Below are work function and density of states near the Fermi level of 16 films with (110) faces, calculated with PBE using CP2K 2026.2. Geometries come from an earlier relaxation with PBEsol.

```
crystal            crystal structure                     film  work function (eV)  DOS within 0.2 eV of the Fermi level (states/eV per atom)
Sc2Hf3Ni5Si5(110)                  –  10 Å, Sc at the surface                3.69                                                      0.567
ZrTiSi4(110)                    C2/m                   10.5 Å                3.32                                                      0.399
AuPt(110)                     P4/mmm                    9.9 Å                5.63                                                      0.907
BaHg(110)                  CsCl type                    8.7 Å                2.52                                                      0.877
NiRu3(110)                      Pmmm                    8.6 Å                5.19                                                      1.293
CuAu(110)                     P4/mmm                   16.0 Å                4.99                                                      0.325
HfTi2N2O(110)                   I4mm                    6.5 Å                2.27                                                      0.470
TiCrN2(110)                   P4/mmm                    4.2 Å                3.15                                                      0.405
TaVC2(110)                    P4/mmm                    6.5 Å                3.89                                                      0.649
Al2NiCu(110)                  P4/mmm                    8.2 Å                4.75                                                      0.368
MgAg(110)                  CsCl type                   13.9 Å                4.08                                                      0.360
Ni4W(110)                       I4/m                   12.0 Å                4.34                                                      0.987
MoC(110)                 zinc blende                   11.5 Å                4.87                                                      0.527
Al2Fe3Co5(110)                     –  10 Å, Al at the surface                4.77                                                      0.494
ZrSi(110)                       Cmcm                   10.5 Å                2.72                                                      0.681
ScHfCu2(110)                  P4/mmm                    4.5 Å                3.67                                                      1.278
```

NiRu3(110) has the highest density of states near the Fermi level (1.293 states/eV per atom), CuAu(110) the lowest (0.325 states/eV per atom). Here the work function and the density of states near the Fermi level look unrelated. Similar work function does not mean similar density of states near the Fermi level: Sc2Hf3Ni5Si5(110) and ScHfCu2(110) have 3.69 eV and 3.67 eV, but 0.567 states/eV per atom and 1.278 states/eV per atom.